Comparing elastic constant C33, Young's modulus and minimum optical phonon frequency among crystals of space group R3m

The following table gives calculated values for the elastic constant C33, Young's modulus and minimum optical phonon frequency of 18 crystals of space group R3m. The calculations were carried out in UPET 0.3.1 with PET-MAD-S 1.6.

| crystal | C33 (GPa) | Young's modulus (GPa) | min. optical phonon at Γ (cm⁻¹) |
|---|---|---|---|
| Sn2Pb3SeS4 | 74.92 | 67.45 | 12.7 |
| Ga4In3As7 | 121.33 | 81.55 | 28.9 |
| Ga3InSb2N2 | 148.69 | 60.87 | 32.2 |
| In5AsN4 | 207.81 | 103.24 | 37.0 |
| Al3Ga2Sb2As3 | 123.36 | 87.60 | 39.7 |
| Al3Ga2SbAs4 | 131.16 | 95.42 | 44.6 |
| Ga3In2P5 | 152.33 | 102.94 | 44.6 |
| Ag3Pd3Sn2 | 186.32 | 59.12 | 45.4 |
| Si7Ge3 | 166.21 | 126.30 | 60.9 |
| LiCuBrF | 64.95 | 20.18 | 63.8 |
| CdSnN2 | 209.67 | 110.66 | 72.6 |
| InBSbP | 183.81 | 119.21 | 74.7 |
| ZrHf2PC | 269.05 | 204.76 | 85.0 |
| TiNb4C2N3 | 353.64 | 283.24 | 87.5 |
| TiWGeC | 207.07 | 199.52 | 96.1 |
| ZrTi2Nb2N5 | 323.54 | 268.83 | 104.0 |
| AlAuN2 | 298.75 | 125.11 | 108.4 |
| HfNbSiC | 266.49 | 209.98 | 144.7 |

Broadly speaking, the elastic constant C33 increases with the Young's modulus in this set, so that a higher Young's modulus generally means a higher elastic constant C33. The trend does not hold for Al3Ga2SbAs4 and Ag3Pd3Sn2. Although the Young's modulus of Al3Ga2SbAs4 is higher (95.42 GPa compared with 59.12 GPa), its elastic constant C33 of 131.16 GPa is lower than the 186.32 GPa of Ag3Pd3Sn2. Si7Ge3 and In5AsN4 likewise do not follow the pattern. Of the two, Si7Ge3 has the higher Young's modulus (126.30 GPa, compared with 103.24 GPa for In5AsN4). Its elastic constant C33, however, is lower, with 166.21 GPa for Si7Ge3 and 207.81 GPa for In5AsN4. For Si7Ge3 the Young's modulus is 126.30 GPa and for AlAuN2 it is 125.11 GPa, almost the same value. The elastic constant C33, on the other hand, is 166.21 GPa for Si7Ge3 and 298.75 GPa for AlAuN2. The elastic constant C33 ranges from 64.95 GPa for LiCuBrF to 353.64 GPa for TiNb4C2N3.